Here you will find 12 films with (010) faces, each with its work function and density of states near the Fermi level as calculated in the unnamed plane-wave code at the r2SCAN level. The structures used here come from an earlier relaxation with PBE.

```
crystal,crystal structure,film,work function (eV),DOS within 0.2 eV of the Fermi level (states/eV per atom)
CuAuSn2(010),Imm2,16.0 Å,4.56,0.43
Mg2PdPt(010),C2/m,6.0 Å,3.85,0.38
PdBi2(010),C2/m,4.3 Å,4.03,0.53
Mn2WB4(010),Immm,7.7 Å,5.04,0.36
Nb2W3(010),Fmmm,4.5 Å,4.60,1.12
NaY2ScS4(010),C2/m,7.7 Å,2.71,0.42
Ni2SiGe(010),P2_1/m,6.8 Å,4.72,0.42
Ga3Pd7(010),C2/m,6.2 Å,4.65,0.35
Zr3TiN2(010),Amm2,15.4 Å,3.34,0.71
In2Ni3Sb2(010),Cm,10.2 Å,4.53,0.56
Ta3CN2(010),Amm2,13.8 Å,4.50,0.32
CoAgSn2(010),Pmn2_1,20.7 Å,4.62,0.55
```

The density of states near the Fermi level and the work function vary largely independently of each other across the table. Nb2W3(010) has the highest density of states near the Fermi level in the table, at 1.12 states/eV per atom, and Ta3CN2(010) the lowest, at 0.32 states/eV per atom.